**Crystals of space group P-6m2: calculated density, elastic constant C33 and elastic constant C11**

For each of 10 crystals of space group P-6m2, we calculated the density, elastic constant C33 and elastic constant C11 with PET-OMat-S, using UPET.

```
crystal      density (g/cm³)  C33 (GPa)  C11 (GPa)
NbCrC2                   7.0     733.32        499
HfSiN2                   9.5     497.58        162
TiCo6Si2Ge4              7.6     435.24        299
Fe11Ni                   9.0     363.63        345
Ti4AlCoN2                5.1     286.33        295
Ti4P2IBr                 5.3     161.67        153
TiIn2CoN4                6.1     151.66        197
Ba2AgAuP2                6.7      77.84        113
KGeAsCl2                 2.8      51.25         26
Cs2SnPCl                 3.5      40.32         28
```

On the whole, the higher the density, the higher the elastic constant C33. The trend has exceptions. Ba2AgAuP2 has a higher density than Ti4AlCoN2 (6.7 g/cm³ against 5.1 g/cm³), yet its elastic constant C33, 77.84 GPa, is lower than that of Ti4AlCoN2, 286.33 GPa. The same kind of exception appears for Fe11Ni and NbCrC2. With 9.0 g/cm³, Fe11Ni has a higher density than NbCrC2, which has 7.0 g/cm³. Even so, the elastic constant C33 of Fe11Ni (363.63 GPa) is lower than that of NbCrC2 (733.32 GPa).